### Calculated minimum direct gaps of crystals that contain hafnium

The minimum direct gaps given here for 11 crystals that contain hafnium were obtained by calculation, with PBE as the method and SIESTA 5.4.2 as the code. Before these calculations, the crystal structures had been relaxed with a different method, PBEsol. No calculation is needed for the mean atomic mass, since it follows from the formula alone.

```
crystal             mean atomic mass (u)  minimum direct gap (eV)
HfSi2GeO8 (P3m1)                    36.3                     4.11
ZrHfSi2O8 (Amm2)                    37.8                     3.03
ZrHfTi2O8 (P422)                    41.1                     3.03
HfTi2O6 (P-3m1)                     41.1                     1.76
Zr2HfTiO8 (P-4m2)                   44.7                     2.33
HfSiO4 (I4_1/amd)                   45.1                     5.67
Zr2HfO6 (P-3m1)                     50.8                     3.74
Sr2ZrHfO6 (C2/m)                    54.1                     3.88
Zr3HfS8 (P-43m)                     59.1                     0.87
ZrHf3O8 (P-42m)                     62.9                     4.45
BaHf2PbO6 (P4/mmm)                  79.8                     3.61
```

The values for mean atomic mass and minimum direct gap appear unrelated in this table. For Zr2HfTiO8 and HfSiO4, the mean atomic mass is almost equal, at 44.7 u and 45.1 u, whereas the minimum direct gap is clearly different, at 2.33 eV and 5.67 eV.